### Exercise: density, volume per atom and formation energy across crystals that contain rhodium

Using UPET with PET-OMat-S, density, volume per atom and formation energy were computed for 14 crystals that contain rhodium, and these values make up the table below. Only the mean atomic mass was obtained without calculation, simply from the formula.

```json
[
  {"crystal": "RhIr3 (P-6m2)", "density (g/cm³)": 19.5, "mean atomic mass (u)": 170, "volume per atom (Å³)": 14.4, "formation energy (eV/atom)": 0.0551},
  {"crystal": "PtRh (R-3m)", "density (g/cm³)": 16.7, "mean atomic mass (u)": 149, "volume per atom (Å³)": 14.8, "formation energy (eV/atom)": -0.0076},
  {"crystal": "Rh3Ir (Pmm2)", "density (g/cm³)": 14.6, "mean atomic mass (u)": 125, "volume per atom (Å³)": 14.2, "formation energy (eV/atom)": 0.0271},
  {"crystal": "Cu2PtRh (P4/mmm)", "density (g/cm³)": 13.1, "mean atomic mass (u)": 106, "volume per atom (Å³)": 13.4, "formation energy (eV/atom)": 0.0355},
  {"crystal": "CoRh3Ru2 (P3m1)", "density (g/cm³)": 11.7, "mean atomic mass (u)": 95, "volume per atom (Å³)": 13.5, "formation energy (eV/atom)": 0.0744},
  {"crystal": "Ag3Rh (Cmmm)", "density (g/cm³)": 10.6, "mean atomic mass (u)": 107, "volume per atom (Å³)": 16.7, "formation energy (eV/atom)": 0.1650},
  {"crystal": "Cu2Rh (I4/mmm)", "density (g/cm³)": 10.0, "mean atomic mass (u)": 77, "volume per atom (Å³)": 12.7, "formation energy (eV/atom)": 0.0683},
  {"crystal": "RhGe (CsCl type)", "density (g/cm³)": 10.0, "mean atomic mass (u)": 88, "volume per atom (Å³)": 14.6, "formation energy (eV/atom)": -0.3019},
  {"crystal": "TiNb3Al2Rh6 (P-3m1)", "density (g/cm³)": 9.0, "mean atomic mass (u)": 83, "volume per atom (Å³)": 15.4, "formation energy (eV/atom)": -0.5896},
  {"crystal": "LaRh2As2 (P4/nmm)", "density (g/cm³)": 8.7, "mean atomic mass (u)": 99, "volume per atom (Å³)": 18.9, "formation energy (eV/atom)": -0.9684},
  {"crystal": "AlRh (CsCl type)", "density (g/cm³)": 8.0, "mean atomic mass (u)": 65, "volume per atom (Å³)": 13.5, "formation energy (eV/atom)": -1.0855},
  {"crystal": "YRhRu2Si2 (Cmmm)", "density (g/cm³)": 7.7, "mean atomic mass (u)": 75, "volume per atom (Å³)": 16.2, "formation energy (eV/atom)": -0.7769},
  {"crystal": "Al6CoRh2Ru3 (Cmmm)", "density (g/cm³)": 7.6, "mean atomic mass (u)": 61, "volume per atom (Å³)": 13.3, "formation energy (eV/atom)": -0.7889},
  {"crystal": "Al3NiCuRh (Cmcm)", "density (g/cm³)": 6.4, "mean atomic mass (u)": 51, "volume per atom (Å³)": 13.3, "formation energy (eV/atom)": -0.4860}
]
```

If the rows are compared pairwise, the one with the higher density usually also has the higher mean atomic mass. Compare Cu2Rh with LaRh2As2. With 10.0 g/cm³ against 8.7 g/cm³, Cu2Rh has the higher density, and still its mean atomic mass is lower: 77 u against 99 u. Since density is mean atomic mass over volume per atom, the volume term decides here. The atoms of LaRh2As2 occupy 18.9 Å³ each, those of Cu2Rh only 12.7 Å³, so LaRh2As2 is the less dense of the two despite its heavier atoms. Among the crystals, 4 contain aluminium. Their mean density is 7.8 g/cm³, while that of the others is 12.3 g/cm³. Of all entries, RhIr3 shows the highest density (19.5 g/cm³), while Al3NiCuRh shows the lowest (6.4 g/cm³).